# Minimum direct gaps of selected crystals that contain oxygen

The minimum direct gaps of 15 crystals that contain oxygen were determined by B3LYP calculations in VASP 6.6.1 and are presented below. The geometries used here were obtained from an earlier relaxation with PBEsol. Unlike the other columns, the mean atomic mass is determined by the formula alone and not by the calculations.

| crystal | mean atomic mass (u) | minimum direct gap (eV) |
|---|---|---|
| CaCrO4 (I4_1/amd) | 26 | 3.895 |
| SnSiO4 (C222_1) | 35 | 5.068 |
| InHO2 (Pmn2_1) | 37 | 3.991 |
| HfTi2O6 (C2) | 41 | 5.816 |
| KLaTiO4 (P4/nmm) | 41 | 4.481 |
| GeSnO4 (Cmmm) | 43 | 3.073 |
| TaVO5 (P2_1/m) | 45 | 3.493 |
| ZnSnO3 (R32) | 46 | 3.325 |
| ZnSnO3 (R-3) | 46 | 3.650 |
| Sr2ZrSnO6 (Fm-3m) | 48 | 6.334 |
| Sr2HfTiO6 (P4/m) | 50 | 4.514 |
| Ba2ZrSnO6 (Fm-3m) | 58 | 6.248 |
| Hf3TiO8 (P-43m) | 59 | 5.448 |
| TiSnPb2O6 (P4/mmm) | 68 | 3.400 |
| BaSrHf2O6 (I-42m) | 68 | 5.859 |

Among the crystals considered, Sr2ZrSnO6 has the largest minimum direct gap (6.334 eV), while GeSnO4 has the smallest (3.073 eV). A comparison of the minimum direct gap with the mean atomic mass yields no discernible pattern across this set. The comparison of HfTi2O6 with BaSrHf2O6 is instructive: the minimum direct gap is practically equal (5.816 eV versus 5.859 eV), while the mean atomic mass differs clearly (41 u versus 68 u). The mean minimum direct gap is 5.569 eV for the 3 crystals that contain strontium and 4.324 eV for all others.